**Crystals of space group C2/m: maximum zone-centre phonon frequency without LO shift, formation energy and minimum optical phonon frequency**

We report here the maximum zone-centre phonon frequency without LO shift, formation energy and minimum optical phonon frequency of 10 crystals of space group C2/m, as calculated at the MACE-MPA-0 level in MACE.

| crystal | max. phonon at Γ, no LO shift (cm⁻¹) | formation energy (eV/atom) | min. optical phonon at Γ (cm⁻¹) |
|---|---|---|---|
| Hf2Al2O7 | 881.0 | −3.262 | −43.2 |
| Lu4ZrSe4O4 | 592.1 | −2.777 | 46.5 |
| ZrHfSn2O8 | 720.7 | −2.693 | 89.3 |
| Mg2HfSn2O8 | 665.5 | −2.460 | 58.0 |
| YSc2In2N5 | 538.1 | −1.002 | 109.1 |
| Cd3CuO4 | 439.6 | −0.940 | −125.0 |
| YGaInN3 | 612.6 | −0.435 | −229.9 |
| TaWSi2Ge2 | 318.2 | −0.194 | 117.1 |
| FeCo2Ni | 271.8 | 0.045 | −73.8 |
| W5Te8 | 180.0 | 0.109 | −29.9 |

Of the crystals considered, W5Te8 has the highest formation energy, at 0.109 eV/atom, whereas Hf2Al2O7, at −3.262 eV/atom, has the lowest. A higher formation energy is, on the whole, accompanied by a lower maximum zone-centre phonon frequency without LO shift. Mg2HfSn2O8 and Lu4ZrSe4O4 depart from this pattern: with −2.460 eV/atom against −2.777 eV/atom, Mg2HfSn2O8 has the higher formation energy, yet its maximum zone-centre phonon frequency without LO shift of 665.5 cm⁻¹ is higher than the 592.1 cm⁻¹ found for Lu4ZrSe4O4. Of the crystals in the table, 5 contain oxygen. Their mean formation energy is −2.426 eV/atom, whereas the remaining crystals average −0.295 eV/atom.

Negative entries in the table denote imaginary phonon frequencies, which indicate that the structure is not stable in this form.